Calculated density, mean nearest-neighbour distance and formation energy for crystals of space group P6/mmm that contain mercury

Table of density, mean nearest-neighbour distance and formation energy, calculated with PBE in VASP, covering 7 crystals of space group P6/mmm that contain mercury. Unlike the other columns, the mean atomic mass follows from the formula alone.

```
crystal	density (g/cm³)	mean nearest-neighbour distance (Å)	mean atomic mass (u)	formation energy (eV/atom)
Hg2Bi	12.05	3.1867	203	0.1386
KNi2Hg9	10.84	2.8728	163	0.0291
NaHg2	9.06	3.1087	141	-0.2406
Ag2Hg	11.71	2.8328	139	0.1121
CaIn10Hg	6.37	3.2204	116	0.0108
LiHgSi12	2.16	2.4253	39	0.4973
LiHgC12	3.10	1.7008	25	-0.1151
```

LiHgSi12 has the highest formation energy, at 0.4973 eV/atom. NaHg2 has the lowest, at -0.2406 eV/atom. Plotted against the mean atomic mass, the formation energy would show no clear pattern for these entries. Although NaHg2 and Ag2Hg are close in mean atomic mass, at 141 u and 139 u, their formation energies of -0.2406 eV/atom and 0.1121 eV/atom are well apart.